### Calculated minimum optical phonon frequency and elastic constant C12 of crystals that contain lithium

SevenNet-0 calculations in SevenNet 0.13.0 give the minimum optical phonon frequency and elastic constant C12 of the 16 crystals that contain lithium listed here.

<table>
<tr><th>crystal</th><th>structure</th><th>min. optical phonon at Γ (cm⁻¹)</th><th>C12 (GPa)</th></tr>
<tr><td>Na5LiF6</td><td>P-3m1</td><td>64</td><td>38</td></tr>
<tr><td>Li3Cu</td><td>Cu3Au type</td><td>189</td><td>27</td></tr>
<tr><td>LiNiO2</td><td>P4/mmm</td><td>155</td><td>107</td></tr>
<tr><td>LiZr2BiO6</td><td>R3</td><td>113</td><td>65</td></tr>
<tr><td>LiSbF4</td><td>R-3m</td><td>-173</td><td>47</td></tr>
<tr><td>LiBiTe2</td><td>R-3m</td><td>54</td><td>21</td></tr>
<tr><td>Na2LiSbO4</td><td>P-6m2</td><td>27</td><td>93</td></tr>
<tr><td>LiYRhSb</td><td>F-43m</td><td>98</td><td>105</td></tr>
<tr><td>LiLaSb2</td><td>P4/nmm</td><td>38</td><td>51</td></tr>
<tr><td>Li2IrReO6</td><td>R3</td><td>156</td><td>77</td></tr>
<tr><td>LiInSn2O6</td><td>R3</td><td>131</td><td>97</td></tr>
<tr><td>LiMn2Se4</td><td>spinel</td><td>52</td><td>27</td></tr>
<tr><td>Cs2LiLaF6</td><td>Fm-3m</td><td>65</td><td>31</td></tr>
<tr><td>Li7HfO6</td><td>R3</td><td>143</td><td>48</td></tr>
<tr><td>Li2Fe2AsP</td><td>P4mm</td><td>149</td><td>24</td></tr>
<tr><td>LiBiO3</td><td>R-3c</td><td>-166</td><td>73</td></tr>
</table>

Sorting by elastic constant C12 leaves the minimum optical phonon frequency without any clear pattern. The mean elastic constant C12 is 80 GPa among the 7 crystals that contain oxygen and 41 GPa among the rest. At 107 GPa, the elastic constant C12 of LiNiO2 is the highest in the table. At 21 GPa, that of LiBiTe2 is the lowest.

Where the table shows a negative frequency, read it as an imaginary frequency: the structure is not stable in this form.